## Computed surface energy, ionisation energy, electron affinity and band gap for films with (001) faces that contain oxygen

Calculated with LDA in SIESTA 5.4.2, the surface energy, ionisation energy, electron affinity and band gap of 11 films with (001) faces that contain oxygen are collected in the table below.

| crystal | crystal structure | film | surface energy (J/m²) | ionisation energy (eV) | electron affinity (eV) | band gap (eV) |
|---|---|---|---|---|---|---|
| CaSO4(001) | Cmcm | 10.5 Å | 0.573 | 7.2 | 1.39 | 5.8 |
| SrWO4(001) | I4_1/a | 8.9 Å | 0.675 | 7.3 | 3.04 | 4.2 |
| MgO(001) | rock salt | 8.4 Å | 1.274 | 5.4 | 1.37 | 4.0 |
| SiO2(001) | P4_12_12 | 5.2 Å | 2.395 | 8.1 | 4.67 | 3.4 |
| ZrTiO4(001) | I4_1/a | 10.4 Å | 1.454 | 7.4 | 4.37 | 3.1 |
| TiO2(001) | Pbcn | 9.8 Å | 1.516 | 7.1 | 4.65 | 2.5 |
| NbInO4(001) | P2/c | 7.7 Å | 1.647 | 6.7 | 4.29 | 2.4 |
| HfSO(001) | P2_13 | 8.4 Å | 1.861 | 5.2 | 3.18 | 2.0 |
| TaNO(001) | P2_1/c | 5.1 Å | 2.057 | 7.1 | 5.24 | 1.8 |
| MgGeO3(001) | Pnma | 9.9 Å | 1.685 | 7.0 | 5.17 | 1.8 |
| SnO2(001) | rutile | 4.8 Å | 2.392 | 6.4 | 6.11 | 0.3 |

The electron affinity and the band gap tend to move in opposite directions: crystals with a larger electron affinity mostly show a smaller band gap. Compare SiO2(001) and HfSO(001). Although the electron affinity of SiO2(001) is larger (4.67 eV against 3.18 eV), its band gap (3.4 eV) is larger than the 2.0 eV of HfSO(001). The band gap ranges from 0.3 eV for SnO2(001) to 5.8 eV for CaSO4(001).